Below are density and volume per atom of 10 crystals that contain gold, all computed with PBEsol in VASP.

<table>
<tr><th>crystal</th><th>density (g/cm³)</th><th>volume per atom (Å³)</th></tr>
<tr><td>Au2SiP2 (Cmcm)</td><td>8.4</td><td>19.14</td></tr>
<tr><td>LiAuSb (half-Heusler)</td><td>8.5</td><td>21.13</td></tr>
<tr><td>CuAg4AuSn4 (Pm)</td><td>9.4</td><td>20.67</td></tr>
<tr><td>FeAuO2 (C2/m)</td><td>10.0</td><td>11.77</td></tr>
<tr><td>AgAu2Sn (P-6m2)</td><td>12.2</td><td>21.13</td></tr>
<tr><td>InAu3BiSb (Cmmm)</td><td>12.3</td><td>23.28</td></tr>
<tr><td>Ag2Au3Pd4Sn3 (P-3m1)</td><td>12.8</td><td>17.15</td></tr>
<tr><td>AgAu3Pb4 (R3m)</td><td>13.5</td><td>23.49</td></tr>
<tr><td>Au3Pd3Sn2 (P-6m2)</td><td>14.0</td><td>16.98</td></tr>
<tr><td>LiAu3 (P6_3/mmc)</td><td>15.6</td><td>15.90</td></tr>
</table>

Volume per atom ranges from 11.77 Å³ for FeAuO2 to 23.49 Å³ for AgAu3Pb4. Volume per atom and density are not clearly related in these data. The density is set by two quantities: the mean atomic mass and the volume per atom. Their ratio in u/Å³, times 1.6605, is the density in g/cm³.